**Films that contain ruthenium: mean nearest-neighbour distance and density of states near the Fermi level**

Listed below are 19 films that contain ruthenium with their mean nearest-neighbour distance and density of states near the Fermi level, as obtained from PBE calculations in VASP 6.6.1.

| crystal | crystal structure | film | mean nearest-neighbour distance (Å) | DOS within 0.2 eV of the Fermi level (states/eV per atom) |
|---|---|---|---|---|
| Ni2IrRuSi4(010) | – | 12 Å, Ru at the surface | 2.319 | 0.38 |
| Ni2RuSi6(110) | Immm | 9.5 Å | 2.349 | 0.36 |
| CoRuSi2(110) | P4/mmm | 8.2 Å | 2.379 | 0.41 |
| Fe3Ru2(110) | – | 10 Å, Ru at the surface | 2.450 | 1.21 |
| FeCoRu(001) | – | 12 Å, Ru at the surface | 2.451 | 1.42 |
| FeRu(110) | – | 8 Å, Ru at the surface | 2.452 | 1.30 |
| Fe2NiRu2(001) | – | 7 Å, Ru at the surface | 2.462 | 1.65 |
| NiPtRu2(110) | P4mm | 3.8 Å | 2.471 | 1.57 |
| ScTaRu2Si2(100) | Pmn2_1 | 6.0 Å | 2.473 | 0.70 |
| CoRu(10-10) | P-3m1 | 6.9 Å | 2.481 | 1.34 |
| RuSi(110) | CsCl type | 10.4 Å | 2.494 | 0.37 |
| Al2CoRu(110) | Heusler | 4.1 Å | 2.517 | 1.59 |
| Al2CuRu(110) | Cmme | 6.5 Å | 2.522 | 0.52 |
| Al2Ni5Ru3(110) | – | 9 Å, Al at the surface | 2.548 | 1.03 |
| Cu2Ru(001) | I4/mmm | 5.8 Å | 2.563 | 0.89 |
| AlRuW(11-20) | P3m1 | 7.1 Å | 2.564 | 0.84 |
| CoIrRu2(100) | I4/mmm | 5.6 Å | 2.566 | 1.78 |
| Hf2NiRu(110) | P4/mmm | 6.8 Å | 2.696 | 0.76 |
| ScRu(110) | – | 9 Å, Sc at the surface | 2.725 | 0.92 |

In this set, the mean nearest-neighbour distance shows no clear dependence on the density of states near the Fermi level. Averaged over the 5 crystals that contain silicon, the density of states near the Fermi level is 0.44 states/eV per atom. Over the others it is 1.20 states/eV per atom. Of all entries, CoIrRu2(100) has the highest density of states near the Fermi level, 1.78 states/eV per atom, and Ni2RuSi6(110) the lowest density of states near the Fermi level, 0.36 states/eV per atom.